A comparison of defect formation energy and maximum shift of a host atom in point defects in crystals that contain oxygen

The 13 point defects in crystals that contain oxygen considered here were each calculated with SevenNet-l3i5+D3(BJ), using SevenNet, and their defect formation energy and maximum shift of a host atom are collected in the table.

| crystal | crystal structure | defect | defect formation energy (eV) | max. shift of a host atom (Å) |
|---|---|---|---|---|
| ZrHf3O8 | I-42m | Zr-on-Hf antisite (site 1 of 2), cell of 24 atoms | 0.6 | 0.03 |
| AlGaCu2O4 | P-3m1 | Al vacancy, cell of 31 atoms | 9.6 | 0.13 |
| ZrO2 | P4_2/nmc | Li interstitial, cell of 49 atoms | 0.0 | 0.17 |
| HfSiO4 | I4_1/amd | Hf vacancy, cell of 35 atoms | 18.0 | 0.19 |
| Th2CeO6 | Immm | Ce vacancy, cell of 35 atoms | 17.4 | 0.24 |
| Ba3Sr2Ta2Nb2O15 | P3m1 | Nb interstitial, cell of 25 atoms | 2.3 | 0.36 |
| ZrSiO4 | I4_1/a | Si-on-Zr antisite, cell of 24 atoms | 5.8 | 0.38 |
| Ag5IO6 | R-3c | H interstitial, cell of 25 atoms | -0.2 | 0.45 |
| K2TaNbO6 | P4/mmm | K interstitial, cell of 31 atoms | 3.9 | 0.50 |
| Ta2O5 | Pbam | Ta interstitial, cell of 29 atoms | 12.8 | 0.60 |
| MgSn2O3 | P2_1/m | Mg vacancy, cell of 23 atoms | 3.5 | 0.66 |
| MgZnCdO3 | P2_1/m | O interstitial, cell of 25 atoms | 1.7 | 0.68 |
| Li2O | antifluorite | O interstitial, cell of 49 atoms | 7.6 | 0.72 |

No consistent tendency in the defect formation energy can be read from the maximum shift of a host atom for this set of crystals. The defect formation energy ranges from -0.2 eV for the H interstitial in Ag5IO6 to 18.0 eV for the Hf vacancy in HfSiO4. Of the crystals in the table, 3 contain zirconium. Their defect formation energy averages 2.1 eV, against 7.7 eV for the others.